We compute the volume per atom and maximum atomic spin moment of 6 crystals that contain oxygen with PBE+U, using VASP 6.6.1, and collect the results in the table below. The mean atomic mass column reflects the composition only and is not a result of the calculations.

| crystal | structure | volume per atom (Å³) | max. spin moment of an atom (μB) | mean atomic mass (u) |
|---|---|---|---|---|
| La3Co2PbO8 | Amm2 | 13.7 | 2.54 | 62 |
| Sr6Mn3SnO14 | Amm2 | 13.2 | 3.27 | 43 |
| RbLiNiO2 | Cccm | 14.2 | 1.74 | 37 |
| Mn4NiO5 | Amm2 | 12.9 | 4.60 | 36 |
| V2FeO3F3 | P2_1 | 11.7 | 3.74 | 29 |
| CaLiVO4 | Cmcm | 13.2 | 0.00 | 23 |

A larger volume per atom mostly goes with a smaller maximum atomic spin moment in this set. One exception is La3Co2PbO8: its volume per atom is larger than that of CaLiVO4 (13.7 Å³ against 13.2 Å³), yet its maximum atomic spin moment is larger (2.54 μB against 0.00 μB).

Such calculations cannot tell whether each crystal is accessible in practice. Some of the structures exist only on paper.